### On the mean nearest-neighbour distance, layer spacing and interlayer binding energy of sheets that contain antimony

We calculated the mean nearest-neighbour distance, layer spacing and interlayer binding energy of 7 sheets that contain antimony with PET-MAD-S 1.6+D3(BJ), using UPET, and the results are given below.

| crystal | form | mean nearest-neighbour distance (Å) | layer spacing (Å) | binding energy of the two layers (J/m²) |
|---|---|---|---|---|
| ScSbTe3 | turned 180°, Te over Sb | 2.9297 | 10.356 | 0.386 |
| BiSbTe3 | parallel, Te over a deeper Te | 3.0524 | 10.572 | 0.337 |
| BiSbTe2Se | turned 180°, Te over Se | 3.0097 | 10.299 | 0.331 |
| ScSbTeSe2 | turned 180°, Te over Se | 2.8071 | 10.462 | 0.241 |
| SbAsTeSe2 | parallel, Se over Se | 2.7706 | 10.494 | 0.202 |
| BiSbTeSe2 | turned 180°, Se over Se | 2.8909 | 10.817 | 0.176 |
| BiSbS3 | turned 180°, S over S | 2.7270 | 10.101 | 0.169 |

A higher interlayer binding energy tended to go with a larger mean nearest-neighbour distance. ScSbTe3 and BiSbTe3 went against this. ScSbTe3 had the higher interlayer binding energy, 0.386 J/m² against 0.337 J/m², but its mean nearest-neighbour distance, 2.9297 Å, was smaller than the 3.0524 Å of BiSbTe3. At the top of the range in interlayer binding energy stood ScSbTe3 with 0.386 J/m², and at the bottom BiSbS3 with 0.169 J/m².